Table of elastic constant C12, longitudinal speed of sound and Young's modulus for crystals of two elements

For 10 crystals of two elements, the table reports the elastic constant C12, longitudinal speed of sound and Young's modulus as calculated with PET-OMat-S in UPET.

| crystal | C12 (GPa) | longitudinal speed of sound (km/s) | Young's modulus (GPa) |
|---|---|---|---|
| HfN (NiAs type) | 143.6 | 5.62 | 360.9 |
| CoNi7 (Fm-3m) | 155.8 | 5.96 | 245.7 |
| Ta7Cu6 (R-3m) | 150.7 | 4.44 | 184.0 |
| Y2O3 (P-3m1) | 138.9 | 5.99 | 111.0 |
| PtBi (NiAs type) | 89.8 | 3.22 | 83.3 |
| NiN (zinc blende) | 201.7 | 6.22 | 53.3 |
| La3Pb (Cu3Au type) | 32.3 | 2.86 | 47.9 |
| Cd3Ni (Cu3Au type) | 88.7 | 3.52 | 44.1 |
| HgS (wurtzite) | 42.4 | 3.16 | 43.4 |
| InSn3 (I4/mmm) | 38.7 | 2.62 | 14.7 |

- In most pairs of crystals, the one with the higher elastic constant C12 also has the higher Young's modulus.
- Compared with HfN, NiN has a higher elastic constant C12 (201.7 GPa against 143.6 GPa) and still a Young's modulus that is lower (53.3 GPa against 360.9 GPa).
- HgS and La3Pb also break the tendency. The elastic constant C12 of HgS is higher (42.4 GPa against 32.3 GPa), but its Young's modulus is lower, at 43.4 GPa against 47.9 GPa.
- At 360.9 GPa, the Young's modulus of HfN is the highest in the table. The lowest Young's modulus belongs to InSn3, with 14.7 GPa.